**Crystals of four elements, calculated effective hole mass, volume per atom and band gap**

Listed are 8 crystals of four elements with their effective hole mass, volume per atom and band gap, all computed at the PBE level in VASP 6.6.1.

| crystal | structure | hole mass (mₑ) | volume per atom (Å³) | band gap (eV) |
|---|---|---|---|---|
| Y2Sc4InN7 | R3m | 0.65 | 12.649 | 0.3 |
| Al3B3PN5 | P3m1 | 0.38 | 9.381 | 0.4 |
| Zn2Cd4Te3Se3 | Cm | 0.16 | 30.713 | 0.5 |
| Zn3Cd3Se2S4 | P3m1 | 0.40 | 24.206 | 0.7 |
| Cs5KZnSe4 | Cc | 1.51 | 40.989 | 1.5 |
| Li5PS4Cl2 | Amm2 | 1.50 | 18.857 | 2.7 |
| Y2TaNbO8 | C2 | 1.81 | 12.552 | 3.7 |
| Sc2AsPO8 | I-4m2 | 3.39 | 11.430 | 3.8 |

Band gap and effective hole mass tend to rise together: a larger band gap mostly means a larger effective hole mass. Zn2Cd4Te3Se3 is an exception: its band gap is larger than that of Y2Sc4InN7 (0.5 eV against 0.3 eV), yet its effective hole mass is smaller (0.16 mₑ against 0.65 mₑ). The 3 crystals that contain selenium have a mean band gap of 0.9 eV, the others one of 2.2 eV.

Whether each of these crystals can be made is not settled by such calculations, and some are known only on paper.